### Crystals that contain tin: computed formation energy, volume per atom and band gap

We look at 11 crystals that contain tin in this table. The formation energy, volume per atom and band gap were calculated with GAM, using VASP. The mean atomic mass is listed for comparison. It is worked out from the formula alone.

| crystal | formation energy (eV/atom) | mean atomic mass (u) | volume per atom (Å³) | band gap (eV) |
|---|---|---|---|---|
| SiSn3 (I-42d) | 0.35 | 96 | 25.516 | 0.0 |
| Sc2FeGe2Sn4 (I4/mmm) | 0.04 | 85 | 21.602 | 0.0 |
| TiPtSn (half-Heusler) | -0.38 | 121 | 20.564 | 0.5 |
| SrSnO3 (I4/mcm) | -1.98 | 51 | 13.908 | 1.5 |
| InCo4Sn2Sb (I4/mmm) | 0.65 | 89 | 17.375 | 0.0 |
| Zr6NiSn2 (P-62m) | -0.43 | 94 | 21.632 | 0.0 |
| BaSnPbO4 (Cmc2_1) | -1.63 | 75 | 17.160 | 2.7 |
| ZnSnO3 (I4/mcm) | -1.08 | 46 | 12.429 | 0.5 |
| BaSrSnO4 (Cmc2_1) | -2.09 | 58 | 16.464 | 2.5 |
| BaCaSnO4 (Cmc2_1) | -2.07 | 51 | 15.878 | 2.4 |
| CaSnO3 (I4/mcm) | -1.95 | 41 | 13.139 | 2.1 |

In most cases a larger volume per atom goes with a higher mean atomic mass. Take Zr6NiSn2 and TiPtSn. The volume per atom of Zr6NiSn2 is larger, 21.632 Å³ against 20.564 Å³. But its mean atomic mass is lower, 94 u against 121 u. The largest volume per atom belongs to SiSn3 (25.516 Å³). The smallest volume per atom belongs to ZnSnO3 (12.429 Å³).